Using SIESTA 5.4.2 with RPBE, we computed the density, band gap and mean nearest-neighbour distance of 9 crystals that contain selenium, and the table reports the results.

```
crystal          structure  density (g/cm³)  band gap (eV)  mean nearest-neighbour distance (Å)
MgSeO4                Cmcm            3.447          2.221                                1.784
Mg2Zn2SeS3              Pm            3.146          2.158                                2.445
ZnBe3TeSe2S             Cm            4.247          1.865                                2.280
PbSe           zinc blende            5.552          0.996                                3.029
Pb2SeS                R-3m            7.299          0.728                                3.083
Cd3HgSe2S2            P3m1            5.479          0.354                                2.630
Cd3Pb3Te3Se2S           Cm            7.021          0.346                                2.994
Cd7Se5S2              Immm            6.205          0.000                                2.835
Cd3SeC                Pmmm            6.262          0.000                                2.433
```

The mean nearest-neighbour distance ranges from 1.784 Å for MgSeO4 to 3.083 Å for Pb2SeS. In general, the mean nearest-neighbour distance is larger where the density is higher, with some exceptions. Compared with Mg2Zn2SeS3, ZnBe3TeSe2S has a higher density (4.247 g/cm³ versus 3.146 g/cm³) but a mean nearest-neighbour distance that is smaller (2.280 Å versus 2.445 Å), contrary to the general tendency. The tendency likewise fails for Cd3SeC and PbSe. At 6.262 g/cm³, the density of Cd3SeC is higher than the 5.552 g/cm³ of PbSe, while its mean nearest-neighbour distance, at 2.433 Å, is smaller than that of PbSe (3.029 Å).